## Status of the mean nearest-neighbour distance and density calculations for crystals of four elements

I have now computed mean nearest-neighbour distance and density for 11 crystals of four elements with PBE+D3(BJ), running VASP 6.6.1, and the results are collected in the following table. Unlike the other columns, the mean atomic mass needs no calculation beyond the formula.

| crystal | structure | mean atomic mass (u) | mean nearest-neighbour distance (Å) | density (g/cm³) |
|---|---|---|---|---|
| TaNb3Br4N4 | P3m1 | 69.61 | 2.25 | 6.7 |
| AlGa3In2N6 | P31m | 45.82 | 1.96 | 6.0 |
| Ca3NbAsO7 | I4mm | 33.34 | 2.05 | 4.1 |
| ZrTiN2Cl2 | Pmm2 | 39.67 | 2.21 | 3.7 |
| TiSn3Se6S2 | P-3m1 | 78.50 | 2.65 | 5.5 |
| AlCuSeO | R3m | 46.37 | 2.19 | 5.2 |
| W4As3Te2Br3 | Pm | 121.25 | 2.60 | 9.2 |
| ZrHfSe2S2 | P-3m1 | 81.96 | 2.61 | 5.9 |
| AlGa2Pd3I2 | I-4m2 | 92.44 | 2.72 | 7.5 |
| GaIn3Te2S2 | P3m1 | 91.69 | 2.65 | 5.2 |
| TaWSe2S2 | P-3m1 | 97.81 | 2.48 | 8.4 |

I find the highest density for W4As3Te2Br3, at 9.2 g/cm³, and the lowest density for ZrTiN2Cl2, at 3.7 g/cm³. I see a general tendency for a higher mean atomic mass to go with a higher density. I note an exception in GaIn3Te2S2 compared with AlGa3In2N6: its mean atomic mass is higher (91.69 u versus 45.82 u), while its density is lower (5.2 g/cm³ versus 6.0 g/cm³). I find GaIn3Te2S2 to be the less dense crystal despite its heavier atoms. Each atom takes up more room (29.4 Å³ for GaIn3Te2S2, 12.6 Å³ for AlGa3In2N6), and because density is the mean atomic mass divided by the volume per atom, the extra room outweighs the extra mass. Although AlGa2Pd3I2 (92.44 u) and GaIn3Te2S2 (91.69 u) are nearly equal in mean atomic mass, they differ clearly in density, with 7.5 g/cm³ and 5.2 g/cm³ respectively.